Using Quantum ESPRESSO at the rev-vdW-DF2 level, I obtained the density and volume per atom for 15 crystals of three elements, as tabulated below. Note on the mass column: these values follow from the formulas and were not computed.

| crystal | structure | density (g/cm³) | volume per atom (Å³) | mean atomic mass (u) |
|---|---|---|---|---|
| W4PI | P4mm | 13.578 | 18.21 | 148.9 |
| Pb4Se3S | Pmm2 | 7.949 | 28.67 | 137.2 |
| Ge2Bi2O5 | P-3m1 | 7.695 | 15.42 | 71.5 |
| TaWS4 | P-6m2 | 7.289 | 18.72 | 82.2 |
| SnPbF4 | P4/nmm | 6.780 | 16.41 | 67.0 |
| Ge3PbSe4 | I4/mmm | 6.360 | 24.18 | 92.6 |
| GeSn2C3 | P3m1 | 6.262 | 15.30 | 57.7 |
| CdGeSe | P3m1 | 6.250 | 23.38 | 88.0 |
| Hf3TiS8 | P2/m | 5.428 | 21.41 | 70.0 |
| Al2Ge2Se5 | P-3m1 | 4.988 | 21.98 | 66.0 |
| Ga2SbBr | P-6m2 | 4.733 | 29.97 | 85.3 |
| NbSiC2 | R3m | 4.726 | 12.74 | 36.3 |
| NbInF8 | Amm2 | 4.682 | 12.76 | 36.0 |
| ZrMoS4 | P-6m2 | 4.372 | 19.97 | 52.6 |
| Si4GeC3 | R3m | 3.443 | 13.32 | 27.6 |

In terms of density, W4PI (13.578 g/cm³) and Si4GeC3 (3.443 g/cm³) mark the two ends of the set. As a rule, though not without exceptions, the crystals with a higher mean atomic mass are also those whose density is higher. An exception: Ga2SbBr has a higher mean atomic mass than SnPbF4 (85.3 u against 67.0 u), yet its density of 4.733 g/cm³ is lower than the 6.780 g/cm³ of SnPbF4. Although the atoms of Ga2SbBr are heavier, it is the less dense of the two, because they take up more room: 29.97 Å³ per atom against 16.41 Å³ for SnPbF4. Since density is the mean atomic mass divided by the volume per atom, this larger volume fully accounts for the result.